For 7 sheets that contain tantalum, we calculated the mean nearest-neighbour distance and minimum direct gap with PBEsol as implemented in VASP 6.6.1.

| crystal | mean nearest-neighbour distance (Å) | minimum direct gap (eV) |
|---|---|---|
| TaSbC2 | 2.09 | 1.97 |
| TaReS4 | 2.39 | 1.58 |
| TaReSe2S2 | 2.43 | 1.41 |
| Ta2BiPS4O4 | 2.06 | 2.42 |
| TaReSe4 | 2.52 | 1.30 |
| Ta2BiAsS4O4 | 2.11 | 2.21 |
| YTa2BiS4O4 | 2.20 | 1.73 |

TaReSe4 shows the largest mean nearest-neighbour distance, 2.52 Å. At the other end, Ta2BiPS4O4 has the smallest mean nearest-neighbour distance, 2.06 Å. There is a tendency for the mean nearest-neighbour distance to be smaller where the minimum direct gap is larger. A departure from this pattern appears for Ta2BiAsS4O4 and TaSbC2. The minimum direct gap is larger for Ta2BiAsS4O4 (2.21 eV) than for TaSbC2 (1.97 eV), yet the mean nearest-neighbour distance is larger for Ta2BiAsS4O4 (2.11 Å) than for TaSbC2 (2.09 Å).